For 15 crystals that contain cadmium, the table gives the band gaps as calculated with r2SCAN+rVV10 in VASP 6.6.1. We relax the crystal structures with PBE before these calculations. The formula gives the mean atomic mass, so no calculation enters it.

```json
[
  {"crystal": "Cd2HgTe3 (C222)", "band gap (eV)": 0.4, "mean atomic mass (u)": 135},
  {"crystal": "Cd2HgTe3 (C222_1)", "band gap (eV)": 0.4, "mean atomic mass (u)": 135},
  {"crystal": "Cd2HgTe2Se (P3m1)", "band gap (eV)": 0.2, "mean atomic mass (u)": 127},
  {"crystal": "Cd2SnO4 (Imma)", "band gap (eV)": 0.6, "mean atomic mass (u)": 58},
  {"crystal": "MgZn2CdO4 (P3m1)", "band gap (eV)": 0.9, "mean atomic mass (u)": 41},
  {"crystal": "CdNiAu3Se4 (P-43m)", "band gap (eV)": 0.0, "mean atomic mass (u)": 120},
  {"crystal": "V2CdO6 (Fm-3m)", "band gap (eV)": 0.2, "mean atomic mass (u)": 34},
  {"crystal": "Cd3Ge3B2C2 (P-6m2)", "band gap (eV)": 0.0, "mean atomic mass (u)": 60},
  {"crystal": "BeCd2Te2Se (P3m1)", "band gap (eV)": 1.0, "mean atomic mass (u)": 95},
  {"crystal": "ZnCdTeSe (P3m1)", "band gap (eV)": 1.1, "mean atomic mass (u)": 96},
  {"crystal": "Mg4CdAg5 (P4/mmm)", "band gap (eV)": 0.0, "mean atomic mass (u)": 75},
  {"crystal": "Cd2SnF6 (Cmmm)", "band gap (eV)": 2.4, "mean atomic mass (u)": 51},
  {"crystal": "InCd2Ag4Sn (R-3m)", "band gap (eV)": 0.0, "mean atomic mass (u)": 111},
  {"crystal": "Cs4CdHgTe2 (R-3m)", "band gap (eV)": 1.9, "mean atomic mass (u)": 137},
  {"crystal": "Mn2Cd2AsPI2 (P3m1)", "band gap (eV)": 0.0, "mean atomic mass (u)": 87}
]
```

Sorting by mean atomic mass does not bring the band gap values into any clear order. The mean atomic mass of Cd2HgTe3 (C222) (135 u) is close to that of Cs4CdHgTe2 (137 u), while their band gaps differ clearly: 0.4 eV against 1.9 eV.